This table holds density, band gap and volume per atom for 10 crystals of space group P4/mmm. The values come from PBE+U calculations run in VASP 6.6.1. The mean atomic mass needs no calculation, since the formula already fixes it.

```
crystal    density (g/cm³)  mean atomic mass (u)  band gap (eV)  volume per atom (Å³)
NaLaTi2O6             4.82                 35.36          2.250                 12.18
BaTiSO2               4.92                 49.85          0.903                 16.82
Mg2ZnCdO4             5.52                 36.30          0.276                 10.93
BaTi2SnO6             5.71                 44.78          2.019                 13.01
KPd2As2               6.33                 80.36          0.000                 21.07
SrCaHf2O6             6.90                 58.07          3.706                 13.98
YBi2ClO4              7.31                 75.79          1.434                 17.21
BaPd2As2              7.38                100.00          0.000                 22.49
LaPd2As2              8.26                100.32          0.000                 20.18
HfTiPb2O6             9.05                 73.68          2.243                 13.52
```

Of all entries, BaPd2As2 has the largest volume per atom (22.49 Å³) and Mg2ZnCdO4 the smallest volume per atom (10.93 Å³). There is a tendency for the mean atomic mass to be higher in crystals whose volume per atom is larger. BaTiSO2 and HfTiPb2O6 go against this. The volume per atom is 16.82 Å³ for BaTiSO2 and 13.52 Å³ for HfTiPb2O6, while the mean atomic mass is 49.85 u for BaTiSO2 and 73.68 u for HfTiPb2O6, so BaTiSO2 has the lower mean atomic mass despite its larger volume per atom. For the 3 crystals that contain arsenic, the mean volume per atom is 21.25 Å³. For all other crystals it is 13.95 Å³.